**Crystals of space group P2_1/m that contain nitrogen: lattice parameter c and volume per atom**

Calculations with PET-OMAD-S in UPET 0.3.1 gave the lattice parameter c and volume per atom of 7 crystals of space group P2_1/m that contain nitrogen shown in the table.

| crystal | c (Å) | volume per atom (Å³) |
|---|---|---|
| Si2GeN4 | 7.7757 | 11.1 |
| HfSi2N4 | 7.8890 | 12.2 |
| Ge2SiN4 | 7.9064 | 11.7 |
| ZrSi2N4 | 7.9172 | 12.4 |
| Si2SnN4 | 8.1089 | 12.4 |
| Si2PbN4 | 8.2969 | 13.0 |
| BaCSNCl | 8.5999 | 22.6 |

Of all entries, BaCSNCl has the largest lattice parameter c, at 8.5999 Å, and Si2GeN4 the smallest, at 7.7757 Å. A larger volume per atom mostly goes with a larger lattice parameter c. HfSi2N4 and Ge2SiN4 do not follow this tendency. The volume per atom of HfSi2N4 is larger (12.2 Å³ vs. 11.7 Å³), yet its lattice parameter c is smaller than that of Ge2SiN4 (7.8890 Å vs. 7.9064 Å). The series Si2GeN4 7.7757 Å, Si2SnN4 8.1089 Å, Si2PbN4 8.2969 Å differs in a single element, taken from successive rows of one group. Lattice parameter c increases throughout.